For 12 crystals that contain phosphorus, the Young's modulus, elastic constant C33 and mean nearest-neighbour distance were calculated with SevenNet-l3i5 using SevenNet 0.13.0, and the results are gathered in the following table.

<table>
<tr><th>crystal</th><th>structure</th><th>Young's modulus (GPa)</th><th>C33 (GPa)</th><th>mean nearest-neighbour distance (Å)</th></tr>
<tr><td>Zn2PCl</td><td>P-6m2</td><td>37</td><td>71.86</td><td>2.45</td></tr>
<tr><td>CaPd2AsP</td><td>P4mm</td><td>61</td><td>148.11</td><td>2.53</td></tr>
<tr><td>AlInSbP</td><td>P-4m2</td><td>61</td><td>73.58</td><td>2.58</td></tr>
<tr><td>CdSnP2</td><td>P-4m2</td><td>65</td><td>80.09</td><td>2.57</td></tr>
<tr><td>Zn3Sn2PbP6</td><td>P-4m2</td><td>73</td><td>81.53</td><td>2.45</td></tr>
<tr><td>Al2SbP</td><td>P-4m2</td><td>77</td><td>91.32</td><td>2.50</td></tr>
<tr><td>Al2Ga3As4P</td><td>R3m</td><td>81</td><td>119.84</td><td>2.45</td></tr>
<tr><td>Al4AsP3</td><td>P-4m2</td><td>101</td><td>116.87</td><td>2.39</td></tr>
<tr><td>AlGa2P3</td><td>I-4m2</td><td>103</td><td>113.23</td><td>2.38</td></tr>
<tr><td>MnNiP2</td><td>P-3m1</td><td>118</td><td>282.51</td><td>2.32</td></tr>
<tr><td>Nb4BPO2</td><td>P-3m1</td><td>188</td><td>393.42</td><td>2.30</td></tr>
<tr><td>Sr2NbPO6</td><td>P4/mmm</td><td>193</td><td>282.18</td><td>2.08</td></tr>
</table>

The highest elastic constant C33 in the table is found for Nb4BPO2, namely 393.42 GPa, and the lowest for Zn2PCl, namely 71.86 GPa. The Young's modulus and the elastic constant C33 broadly move together in this set, so that crystals with a higher Young's modulus mostly show a higher elastic constant C33 as well. The comparison between Al2SbP and CaPd2AsP does not fit this picture. The Young's modulus of Al2SbP is 77 GPa, higher than the 61 GPa of CaPd2AsP, but the elastic constant C33 of Al2SbP is lower, at 91.32 GPa compared with 148.11 GPa.